revTPSS calculations in VASP gave the densities of states near the Fermi level listed here for 10 crystals of space group P6_3/mmc. Relaxation of the structures was done earlier with PBEsol, not with the method used here. The mean atomic mass follows from the formula alone and was not calculated.

```
crystal,mean atomic mass (u),DOS within 0.2 eV of the Fermi level (states/eV per atom)
BaAuP,121.8,0.156
Ag,107.9,0.273
MoP,63.5,0.420
MoAs,85.4,0.465
CdNi2Si,64.5,0.481
ScTe,86.3,0.504
Pt2Ge,154.3,0.506
NiTe,93.1,0.584
Fe2Si,46.6,0.845
Fe2Pb,106.3,0.880
```

In this table, density of states near the Fermi level and mean atomic mass show no clear relation.